# Calculated minimum direct gaps of crystals that contain zirconium

This page gathers minimum direct gaps for 13 crystals that contain zirconium. None of these numbers are measured. They come from TPSS calculations run in VASP. The geometries come from an earlier relaxation with PBE. The mean atomic mass does not come out of the calculations but follows from the chemical formula.

| crystal | structure | minimum direct gap (eV) | mean atomic mass (u) |
|---|---|---|---|
| Ba2ZrSi2O8 | P4bm | 4.80 | 42.3 |
| ZrHfO4 | P-4m2 | 4.49 | 55.6 |
| ZrHfO4 | P2_1/m | 4.47 | 55.6 |
| Zr3HfO8 | Amm2 | 4.34 | 48.3 |
| Zr3GeO8 | I-42m | 4.29 | 39.5 |
| Sr2ZrHfO6 | P4/mmm | 3.90 | 54.1 |
| Sr2ZrHfO6 | P4/m | 3.77 | 54.1 |
| ZrO2 | rutile | 3.71 | 41.1 |
| BaZr2PbO6 | Pmm2 | 3.65 | 62.3 |
| NaLaZr2O6 | P4/mmm | 3.49 | 44.0 |
| CaZr2PbO6 | Pmm2 | 3.36 | 52.6 |
| Zr3Si3N8 | P-6 | 2.20 | 33.6 |
| ZrWO5 | Pmm2 | 1.85 | 50.7 |

Among these crystals, Ba2ZrSi2O8 has the largest minimum direct gap (4.80 eV) and ZrWO5 the smallest (1.85 eV). We do not see any clear link between mean atomic mass and minimum direct gap for these crystals. The 5 crystals that contain hafnium have a mean minimum direct gap of 4.19 eV. For the others the mean is 3.42 eV.